We run VASP 6.6.1 with PBEsol on 10 films that contain arsenic and report their calculated electron affinity, ionisation energy and band gap in the table.

| crystal | crystal structure | film | electron affinity (eV) | ionisation energy (eV) | band gap (eV) |
|---|---|---|---|---|---|
| Al5As4P(100) | I-4 | 8.9 Å | 4.6 | 4.816 | 0.2 |
| AgAsPI(110) | Pmm2 | 5.5 Å | 4.5 | 4.817 | 0.3 |
| NaZnAs(100) | P4/nmm | 4.1 Å | 2.8 | 3.266 | 0.5 |
| Al6SbAs3P2(010) | Cm | 18.1 Å | 4.5 | 5.129 | 0.6 |
| CaYAsS(110) | P4/mmm | 5.7 Å | 3.5 | 4.154 | 0.7 |
| Al3AsP2(11-20) | P3m1 | 9.8 Å | 4.8 | 5.561 | 0.8 |
| ZnSnAs2(110) | I-42d | 4.1 Å | 4.3 | 5.128 | 0.9 |
| GaAs(11-20) | wurtzite | 10.0 Å | 3.9 | 5.113 | 1.2 |
| Ga3In2SbAs4(010) | Cm | 4.2 Å | 3.7 | 5.097 | 1.4 |
| NaAsF6(001) | Fm-3m | 8.1 Å | 4.6 | 9.864 | 5.3 |

The electron affinity reaches its maximum for Al3AsP2(11-20) (4.8 eV) and its minimum for NaZnAs(100) (2.8 eV). Crystals with a higher ionisation energy mostly have a larger electron affinity as well. ZnSnAs2(110) and Al5As4P(100) run against this tendency: ZnSnAs2(110) has the higher ionisation energy of the two (5.128 eV against 4.816 eV), yet its electron affinity, 4.3 eV, is smaller than that of Al5As4P(100), 4.6 eV. The 4 crystals that contain phosphorus have a mean electron affinity of 4.6 eV, the others one of 3.8 eV.